**Table of densities of states near the Fermi level for crystals of space group P6_3/mmc**

The table lists the densities of states near the Fermi level of 9 crystals of space group P6_3/mmc, calculated with PBEsol in FLEUR MaX-R8.1. Structural relaxation preceded these calculations and used PBE. The mean atomic mass is not a calculated result but follows from the formula.

\begin{tabular}{lrr}
\hline
crystal & mean atomic mass (u) & DOS within 0.2 eV of the Fermi level (states/eV per atom) \\
\hline
Hf3Sb & 164 & 1.20 \\
Ga2InAu2 & 130 & 0.37 \\
La3Y & 126 & 1.82 \\
InAg2 & 110 & 0.26 \\
Nb2SnC & 79 & 0.44 \\
Nb2RuC & 75 & 0.64 \\
ScZn3 & 60 & 0.50 \\
NaCuAs & 54 & 0.64 \\
TiP & 39 & 0.38 \\
\hline
\end{tabular}

Sorting the table by mean atomic mass leaves the density of states near the Fermi level without a clear pattern.